Crystals that contain hafnium: density of states near the Fermi level, Fermi velocity and net spin moment per atom

The table lists the density of states near the Fermi level, Fermi velocity and net spin moment per atom of 7 crystals that contain hafnium, calculated with PBE in GPAW.

| crystal | structure | DOS within 0.2 eV of the Fermi level (states/eV per atom) | mean Fermi velocity (×10⁵ m/s) | net moment per atom (μB) |
|---|---|---|---|---|
| HfCrN2 | P4/mmm | 0.354 | 5.691 | 0.7 |
| ScHfCo2 | Heusler | 0.444 | 4.999 | 0.3 |
| HfCrCN | R3m | 0.456 | 3.240 | 0.6 |
| HfVAsP | Imm2 | 0.632 | 2.038 | 0.2 |
| YHf2V | Pmm2 | 1.115 | 2.201 | 0.4 |
| ZrHf2V | Imm2 | 1.377 | 2.205 | 0.4 |
| HfCoSi | half-Heusler | 1.381 | 1.775 | 0.3 |

The net spin moment per atom is largest for HfCrN2 (0.7 μB) and smallest for HfVAsP (0.2 μB). Crystals with a larger net spin moment per atom tend to have a higher Fermi velocity. The tendency does not hold for YHf2V and ScHfCo2. The net spin moment per atom of YHf2V, 0.4 μB, is larger than that of ScHfCo2, 0.3 μB, but its Fermi velocity, 2.201 ×10⁵ m/s, is lower than the 4.999 ×10⁵ m/s of ScHfCo2.